The table lists substitution energy, maximum gap near the Fermi level and distance to the site's neighbours for 10 antimony-doped crystals that contain germanium, calculated at the PBEsol level with VASP 6.6.1.

| crystal | crystal structure | defect | substitution energy (eV) | max. gap near the Fermi level (eV) | mean distance to neighbours (Å) |
|---|---|---|---|---|---|
| SiGe3 | R3m | Sb-doped, cell of 28 atoms | 0.90 | 0.232 | 2.616 |
| Si3Ge2Sn | P3m1 | Sb-doped, cell of 24 atoms | 0.42 | 0.208 | 2.609 |
| Si9Ge | I-4 | Sb-doped, cell of 30 atoms | 0.93 | 0.407 | 2.576 |
| Si7Ge | Pmm2 | Sb-doped, cell of 32 atoms | 0.89 | 0.270 | 2.574 |
| Be2SiGeP4 | I-4 | Sb-doped, cell of 32 atoms | 1.39 | 0.471 | 2.432 |
| Ge2SiN4 | Imma | Sb-doped, cell of 28 atoms | 3.44 | 2.001 | 2.077 |
| Mg2SiGeN4 | P2_1 | Sb-doped, cell of 32 atoms | 5.96 | 2.417 | 2.075 |
| SiGeSn2O8 | Cmmm | Sb-doped, cell of 24 atoms | 1.77 | 0.755 | 2.061 |
| Si3Ge3N8 | P31c | Sb-doped, cell of 28 atoms | 3.80 | 1.430 | 2.042 |
| Cd2GeSnO6 | R3 | Sb-doped, cell of 40 atoms | 0.97 | 0.528 | 2.007 |

- Among these crystals, the largest maximum gap near the Fermi level belongs to Sb-doped Mg2SiGeN4 and the smallest maximum gap near the Fermi level to Sb-doped Si3Ge2Sn.
- The substitution energy tends to follow the maximum gap near the Fermi level: a larger maximum gap near the Fermi level usually comes with a higher substitution energy.
- Compare Sb-doped Si7Ge with Sb-doped SiGe3: the maximum gap near the Fermi level is 0.270 eV against 0.232 eV, while the substitution energy is 0.89 eV against 0.90 eV, so the substitution energy of Sb-doped Si7Ge is lower despite its larger maximum gap near the Fermi level.
- The 3 crystals that contain nitrogen have a mean maximum gap near the Fermi level of 1.949 eV, the others one of 0.410 eV.

Only neutral defects are considered. The pure elements serve as the source and sink for added or removed atoms.